For 6 crystals of three elements, the density and band gap were calculated with BLYP using SIESTA 5.4.2, and the results are given below.

```
crystal	structure	density (g/cm³)	band gap (eV)
NaNbO3	cubic perovskite	4.2	1.48
La2ZnRh	P4/mmm	7.0	0.00
KNbO3	cubic perovskite	4.4	1.38
LiNbO3	cubic perovskite	3.9	1.52
LiScO2	I4_1/amd	3.2	3.92
Zn4SO3	P-43m	4.8	0.58
```

Ranked by density, the crystals appear in exactly the opposite sequence to their ranking by band gap. The band gap decreases at every step in the series LiNbO3 1.52 eV, NaNbO3 1.48 eV, KNbO3 1.38 eV, where one element is replaced by the next one down its group.

BLYP usually gives band gaps that are smaller than the measured values. Compared with measurements, BLYP usually gives slightly larger volumes and therefore slightly lower densities.